### Band gaps across crystals that contain nitrogen

For 9 crystals that contain nitrogen, band gaps were calculated with HSE06 in VASP 6.6.1 and are tabulated below. Structures were relaxed beforehand with r2SCAN. The column of mean atomic mass follows directly from each formula.

```
crystal	band gap (eV)	mean atomic mass (u)
Ba2H3NO6 (P-62m)	4.552	32.3
GaN (zinc blende)	3.052	41.9
InAlN2 (Cm)	2.348	42.5
AlBPN (P3m1)	2.116	20.7
Al5In3N8 (P3m1)	1.475	37.0
Y3Sc2InN6 (P3m1)	1.440	46.3
AlIn5N6 (P31m)	1.289	57.1
AlIn7N8 (Pm)	1.023	58.9
Ba3AsN (Pm-3m)	0.712	100.2
```

A higher mean atomic mass tends to go with a smaller band gap. Compared with AlBPN, GaN has a higher mean atomic mass, 41.9 u against 20.7 u, but a larger band gap, 3.052 eV against 2.116 eV.

InAlN2 and Al5In3N8 also deviate, since InAlN2 has the higher mean atomic mass (42.5 u vs. 37.0 u) but the larger band gap (2.348 eV vs. 1.475 eV). Extremes of band gap: Ba2H3NO6 at 4.552 eV and Ba3AsN at 0.712 eV. The mean band gap is 1.515 eV for the 5 crystals that contain indium and 2.608 eV for all others.